# Calculated distance to the site's neighbours and change in volume per atom of point defects in crystals that contain oxygen

Below are 17 point defects in crystals that contain oxygen. The distance to the site's neighbours and change in volume per atom in the table come from WC calculations run in SIESTA.

<table>
<tr><th>crystal</th><th>crystal structure</th><th>defect</th><th>mean distance to neighbours (Å)</th><th>change in volume (%)</th></tr>
<tr><td>CdO</td><td>rock salt</td><td>12.5% As</td><td>2.54</td><td>8.65</td></tr>
<tr><td>NiO</td><td>rock salt</td><td>12.5% Au</td><td>2.34</td><td>6.79</td></tr>
<tr><td>PbO2</td><td>P4_2/mnm</td><td>Br-doped, cell of 24 atoms</td><td>2.72</td><td>5.36</td></tr>
<tr><td>Ba2CuSeO2</td><td>P4/mmm</td><td>Cl-doped, cell of 24 atoms</td><td>2.21</td><td>3.53</td></tr>
<tr><td>HfSnO4</td><td>Cmmm</td><td>12.5% F, +3% biaxial strain in the (001) plane</td><td>2.24</td><td>3.08</td></tr>
<tr><td>Ca2WMoO8</td><td>C2</td><td>12.5% N</td><td>1.85</td><td>2.54</td></tr>
<tr><td>YAuO2</td><td>P6_3/mmc</td><td>La-doped, cell of 32 atoms</td><td>2.39</td><td>2.21</td></tr>
<tr><td>SrTiO3</td><td>I4/mcm</td><td>Au-doped, cell of 40 atoms</td><td>2.06</td><td>1.46</td></tr>
<tr><td>NaH3SO5</td><td>Cc</td><td>10% N</td><td>1.06</td><td>1.19</td></tr>
<tr><td>WMoO6</td><td>P4mm</td><td>Nb-doped, cell of 32 atoms</td><td>1.93</td><td>0.97</td></tr>
<tr><td>SiO2</td><td>C2</td><td>Al-doped, cell of 24 atoms</td><td>1.76</td><td>0.89</td></tr>
<tr><td>Cu2PbO2</td><td>C2/c</td><td>25% Zn</td><td>1.92</td><td>0.79</td></tr>
<tr><td>ZnO</td><td>zinc blende</td><td>12.5% H</td><td>1.99</td><td>0.39</td></tr>
<tr><td>CaHgSO</td><td>P6_3mc</td><td>In-doped, +1.6% biaxial strain in the (0001) plane, cell of 32 atoms</td><td>2.25</td><td>0.31</td></tr>
<tr><td>LiNbO3</td><td>R3c</td><td>25% Ru</td><td>2.10</td><td>0.09</td></tr>
<tr><td>Hf4S7O</td><td>P1</td><td>7.14% Cl</td><td>2.64</td><td>-0.07</td></tr>
<tr><td>ZrTi2O</td><td>Cmmm</td><td>12.5% W</td><td>3.04</td><td>-2.07</td></tr>
</table>

The extremes of the change in volume per atom are CdO with 12.5% As at 8.65 % and ZrTi2O with 12.5% W at -2.07 %. Sorting by distance to the site's neighbours does not put the change in volume per atom in any recognizable order.